Listed below are volume per atom, Fermi velocity and density of states near the Fermi level of 8 crystals of space group Cmmm. Every value was calculated with LDA using CP2K 2026.2.

| crystal | volume per atom (Å³) | mean Fermi velocity (×10⁵ m/s) | DOS within 0.2 eV of the Fermi level (states/eV per atom) |
|---|---|---|---|
| AlIn | 21.1 | 14.801 | 0.445 |
| AlGe | 17.0 | 13.998 | 0.428 |
| ZnAl | 15.4 | 13.488 | 0.355 |
| Al3Cu | 14.2 | 10.481 | 0.338 |
| TiMo | 15.0 | 4.914 | 1.057 |
| TiAl3 | 15.3 | 4.591 | 0.521 |
| FeCo | 10.6 | 3.729 | 0.859 |
| ZrTi2N | 14.3 | 3.705 | 0.447 |

In most cases, the volume per atom is larger where the Fermi velocity is higher. Against the trend, the volume per atom of Al3Cu (14.2 Å³) is smaller than that of TiAl3 (15.3 Å³), even though the Fermi velocity of Al3Cu is higher, 10.481 ×10⁵ m/s against 4.591 ×10⁵ m/s.